Values of density, formation energy and mean nearest-neighbour distance calculated for crystals of space group P-6m2 that contain sulfur

The table lists the density, formation energy and mean nearest-neighbour distance of 11 crystals of space group P-6m2 that contain sulfur, calculated with LDA in GPAW 26.7.0. Calculations of this kind do not show whether all of these crystals can be made, and some of them exist only on paper.

| crystal | density (g/cm³) | formation energy (eV/atom) | mean nearest-neighbour distance (Å) |
|---|---|---|---|
| WTeS | 9.416 | -0.504 | 2.545 |
| WSnSe2S2 | 7.214 | -0.394 | 2.581 |
| ReSnS4 | 6.352 | -0.303 | 2.469 |
| WSnS4 | 6.326 | -0.531 | 2.476 |
| NbWMo2S8 | 5.837 | -1.117 | 2.395 |
| La2ZrS2N2 | 5.616 | -1.598 | 2.456 |
| In2SeS | 5.350 | -0.540 | 2.556 |
| Ga2SeS | 4.687 | -0.628 | 2.384 |
| Y4As2S3 | 4.652 | -1.742 | 2.691 |
| Y4P2S3 | 4.091 | -1.720 | 2.667 |
| Al2SeS | 3.073 | -0.812 | 2.365 |

- Ordered by formation energy, the crystals fall roughly into the same order of density.
- The trend does not hold for ReSnS4 relative to WTeS. The formation energy is higher for ReSnS4 (-0.303 eV/atom) than for WTeS (-0.504 eV/atom), while the density is lower for ReSnS4 (6.352 g/cm³) than for WTeS (9.416 g/cm³).
- In the series Al2SeS 3.073 g/cm³, Ga2SeS 4.687 g/cm³, In2SeS 5.350 g/cm³, where a single element descends one group of the periodic table, the density grows at each step.